Band gaps of crystals of space group C2 that contain tin

GPAW calculations with PBEsol+D3(BJ) gave the band gaps of the 8 crystals of space group C2 that contain tin tabulated below. The structures used here are those relaxed with PBEsol. The mean atomic mass is not calculated but follows from the formula.

| crystal | band gap (eV) | mean atomic mass (u) |
|---|---|---|
| SiSnSe2S2 | 1.6 | 61.5 |
| CsRbSnI3Br3 | 0.3 | 106.4 |
| Ge3SnSe8 | 1.3 | 80.7 |
| GeSnSe2S2 | 1.5 | 68.9 |
| GeSn3Se8 | 1.1 | 88.4 |
| Zn2Cu4GeSnSe8 | 0.0 | 75.5 |
| In4AgAuSn4 | 0.0 | 123.9 |
| SiGeSn2Se4S4 | 1.6 | 65.2 |

The 3 crystals that contain sulfur have a mean band gap of 1.6 eV, the others one of 0.5 eV. Band gap and mean atomic mass tend to run opposite ways: a larger band gap mostly means a lower mean atomic mass. Against this, GeSn3Se8 has a larger band gap than Zn2Cu4GeSnSe8 (1.1 eV against 0.0 eV) but a higher mean atomic mass (88.4 u against 75.5 u).

Calculations with PBEsol+D3(BJ) usually give smaller band gaps than measurements do.